**Films with (11-20) faces: ionisation energy, electron affinity and mean nearest-neighbour distance**

We calculated the ionisation energy, electron affinity and mean nearest-neighbour distance of 8 films with (11-20) faces. The method was r2SCAN. The calculations ran in the unnamed plane-wave code.

```
crystal            crystal structure   film  ionisation energy (eV)  electron affinity (eV)  mean nearest-neighbour distance (Å)
La2MgHfO6(11-20)                 R-3  5.7 Å                    5.74                    1.65                                 2.06
LiTaO3(11-20)                    R3c  5.1 Å                    6.59                    2.15                                 1.86
MgZnSe2(11-20)                   R3m  4.1 Å                    6.39                    3.09                                 2.40
RbPb2AsBr2(11-20)              P-6m2  8.6 Å                    4.21                    3.17                                 3.02
ScInS2(11-20)               P6_3/mmc  5.5 Å                    4.48                    3.23                                 2.58
Al3InN4(11-20)                  P3m1  6.4 Å                    5.54                    3.73                                 1.85
ScInCdO4(11-20)                  R3m  3.4 Å                    6.23                    3.82                                 2.04
Ga2In3As5(11-20)                 R3m  8.4 Å                    5.18                    3.87                                 2.51
```

The mean nearest-neighbour distance and the ionisation energy tend to move in opposite directions. There may be exceptions. The tendency does not hold for MgZnSe2(11-20) and Al3InN4(11-20). The mean nearest-neighbour distance of MgZnSe2(11-20) is 2.40 Å, that of Al3InN4(11-20) is 1.85 Å. The ionisation energy of MgZnSe2(11-20) is 6.39 eV, that of Al3InN4(11-20) is 5.54 eV, so it is higher for MgZnSe2(11-20). Averaged over the 3 crystals that contain oxygen, the ionisation energy is 6.19 eV. Averaged over the others, it is 5.16 eV.